## Density and mean nearest-neighbour distance of crystals of space group P2_1/m

Calculations with MACE-MPA-0+D3(BJ), performed in MACE, provide the density and mean nearest-neighbour distance of the 9 crystals of space group P2_1/m gathered in the following table. Unlike the other columns, the mean atomic mass is fixed by the formula and needs no calculation.

```json
[
  {"crystal": "CuSO3", "mean atomic mass (u)": 28.72, "density (g/cm³)": 3.92, "mean nearest-neighbour distance (Å)": 1.6314},
  {"crystal": "ZrTiO4", "mean atomic mass (u)": 33.85, "density (g/cm³)": 5.11, "mean nearest-neighbour distance (Å)": 1.9728},
  {"crystal": "TaVO5", "mean atomic mass (u)": 44.56, "density (g/cm³)": 6.05, "mean nearest-neighbour distance (Å)": 1.8057},
  {"crystal": "Lu2Si2O7", "mean atomic mass (u)": 47.10, "density (g/cm³)": 6.41, "mean nearest-neighbour distance (Å)": 1.7211},
  {"crystal": "RbHfAgTe3", "mean atomic mass (u)": 125.77, "density (g/cm³)": 6.83, "mean nearest-neighbour distance (Å)": 2.9412},
  {"crystal": "CdBiBrO2", "mean atomic mass (u)": 86.66, "density (g/cm³)": 7.17, "mean nearest-neighbour distance (Å)": 2.3019},
  {"crystal": "LuYO3", "mean atomic mass (u)": 62.37, "density (g/cm³)": 7.96, "mean nearest-neighbour distance (Å)": 2.2160},
  {"crystal": "ZrHfO4", "mean atomic mass (u)": 55.62, "density (g/cm³)": 8.17, "mean nearest-neighbour distance (Å)": 2.0675},
  {"crystal": "W2Se3S", "mean atomic mass (u)": 106.11, "density (g/cm³)": 8.82, "mean nearest-neighbour distance (Å)": 2.4794}
]
```

At one end of the range stands RbHfAgTe3, with a mean nearest-neighbour distance of 2.9412 Å, and at the other CuSO3, with 1.6314 Å. In most cases, a crystal with a higher mean atomic mass than another also has a larger mean nearest-neighbour distance. An example of an exception is provided by Lu2Si2O7 and ZrTiO4. The mean atomic mass is higher for Lu2Si2O7 (47.10 u) than for ZrTiO4 (33.85 u), but the mean nearest-neighbour distance is smaller for Lu2Si2O7, at 1.7211 Å against 1.9728 Å.